## Change in volume per atom, maximum gap near the Fermi level, distance to the site's neighbours and maximum atomic spin moment of phosphorus-doped crystals

The table below lists 8 phosphorus-doped crystals with their change in volume per atom, maximum gap near the Fermi level, distance to the site's neighbours and maximum atomic spin moment, all of them calculated with PBEsol in GPAW 26.7.0.

```
crystal  crystal structure                     defect  change in volume (%)  max. gap near the Fermi level (eV)  mean distance to neighbours (Å)  max. spin moment of an atom (μB)
ZrO2              P4_2/nmc  P-doped, cell of 24 atoms                  8.28                                1.44                            2.372                              0.22
SiO2              P4_2/mnm  P-doped, cell of 24 atoms                  8.71                                1.27                            2.084                              0.34
Sr4Se3S               R-3m  P-doped, cell of 32 atoms                  0.59                                1.55                            3.060                              0.24
Si3GeO8               Cmmm  P-doped, cell of 24 atoms                  8.39                                0.69                            2.131                              0.34
CsLaS2                R-3m  P-doped, cell of 28 atoms                  0.59                                1.48                            2.957                              0.24
TiSiC2                P3m1  P-doped, cell of 48 atoms                  2.14                                0.51                            2.230                              0.09
Ge2N2O              Cmc2_1  P-doped, cell of 30 atoms                  1.74                                1.15                            2.281                              0.30
NaInSe2               R-3m  P-doped, cell of 28 atoms                 −0.49                                0.91                            2.816                              0.11
```

On the whole, the larger the distance to the site's neighbours, the smaller the change in volume per atom, as a rule rather than without fail. An exception is P-doped Sr4Se3S: its distance to the site's neighbours is larger than that of P-doped NaInSe2 (3.060 Å against 2.816 Å), yet its change in volume per atom is larger (0.59 % against −0.49 %). If you split the table, the 4 crystals that contain oxygen come to a mean change in volume per atom of 6.78 %, and the rest to 0.71 %. P-doped SiO2 comes out with the largest change in volume per atom in the table, 8.71 %, while P-doped NaInSe2 has the smallest, −0.49 %.